Formation energy, density of states near the Fermi level and volume per atom across a set of crystals that contain nitrogen

The entries of the following table give the formation energy, density of states near the Fermi level and volume per atom of 10 crystals that contain nitrogen, as computed with LDA in VASP. The column for the mean atomic mass requires no calculation, as its values are determined by the chemical formula alone. It should be kept in mind that such calculations say nothing about whether each of these crystals can be made. Some are known only on paper.

```
crystal    structure  formation energy (eV/atom)  mean atomic mass (u)  DOS within 0.2 eV of the Fermi level (states/eV per atom)  volume per atom (Å³)
Ga3AsPN         P3m1                      -0.238                 54.85                                                      0.083                 17.44
Al5P2N3         R-3m                      -0.798                 23.89                                                      0.196                 10.78
LaHfN2          R-3m                      -1.984                 86.35                                                      0.262                 13.65
Zr2TaC2N        P3m1                      -1.205                 66.90                                                      0.298                 11.70
NbMoN2         P-3m1                      -1.058                 54.22                                                      0.354                 10.03
ZrCrN2        P4/mmm                      -1.305                 42.81                                                      0.392                 10.29
TaNb2N3         Immm                      -1.389                 68.13                                                      0.434                 10.36
NbCrN2          R-3m                      -1.046                 43.23                                                      0.503                  9.19
Mn6ZnGaN2      Fm-3m                      -0.441                 49.27                                                      0.923                 10.07
NaMn6ZnN2     P4/mmm                      -0.118                 44.60                                                      0.983                 10.58
```

The volume per atom ranges from 9.19 Å³ for NbCrN2 to 17.44 Å³ for Ga3AsPN. In these crystals, a higher density of states near the Fermi level generally goes along with a smaller volume per atom. The trend does not hold for every pair. For NaMn6ZnN2 the density of states near the Fermi level is 0.983 states/eV per atom, higher than the 0.354 states/eV per atom of NbMoN2, but the volume per atom of NaMn6ZnN2 is 10.58 Å³, which is larger than the 10.03 Å³ found for NbMoN2.